Using SevenNet-0 within SevenNet 0.13.0, we calculated the bulk modulus, Young's modulus, volume per atom and formation energy of 18 crystals that contain titanium. The results are collected in the table.

```
crystal        structure  bulk modulus (GPa)  Young's modulus (GPa)  volume per atom (Å³)  formation energy (eV/atom)
Hf2Ti2TaN5           R3m                 283                    243                10.683                     -1.6220
TiIrO4              Cmmm                 221                    187                10.957                     -1.8596
HfTiW2Si4           Pmm2                 196                    132                15.595                     -0.3761
HfTiMo2Si8            P2                 176                    144                14.437                     -0.5376
ZrHfTiGeO8            P2                 171                    108                12.923                     -2.8702
HfTi2NbO8           C222                 163                     85                12.893                     -3.0329
TiRhAs      half-Heusler                 147                     74                17.277                     -0.8523
LaTiSO2           P4/mmm                 143                    144                15.258                     -2.5917
TiNbSiGe              Pm                 141                    130                15.864                     -0.6340
BaSrHfTiO6            Cm                 127                    191                13.862                     -3.2800
YTi2CuO6          Pmn2_1                 104                    112                11.572                     -2.7566
ScTiBi2O6             R3                  98                     97                13.429                     -2.2453
Ti4TeSe3           P-6m2                  86                    114                18.167                     -0.9820
ScTi6Sn6          P6/mmm                  85                     67                20.892                     -0.4642
TiAl12              Im-3                  77                     59                16.720                     -0.1352
KTiSn2O6            Amm2                  51                     39                19.821                     -1.9100
TiHg4GeSe8            C2                  19                     24                28.880                     -0.3877
Zr3TiSe8            Amm2                  17                     22                30.480                     -1.1949
```

With some exceptions, the crystals with a higher bulk modulus also show a higher Young's modulus. A counterexample is given by ZrHfTiGeO8 and BaSrHfTiO6. With a bulk modulus of 171 GPa, ZrHfTiGeO8 exceeds BaSrHfTiO6 (127 GPa) in this respect, but its Young's modulus, 108 GPa, is lower than the 191 GPa found for BaSrHfTiO6.

A comparable exception arises for TiRhAs and Ti4TeSe3. The higher bulk modulus belongs to TiRhAs (147 GPa, compared with 86 GPa for Ti4TeSe3), but the Young's modulus of TiRhAs, 74 GPa, is lower than that of Ti4TeSe3, 114 GPa. Among the crystals considered, Hf2Ti2TaN5 has the highest Young's modulus (243 GPa), while Zr3TiSe8 has the lowest (22 GPa). Averaged over the 3 crystals that contain selenium, the Young's modulus is 53 GPa. The other crystals average 121 GPa.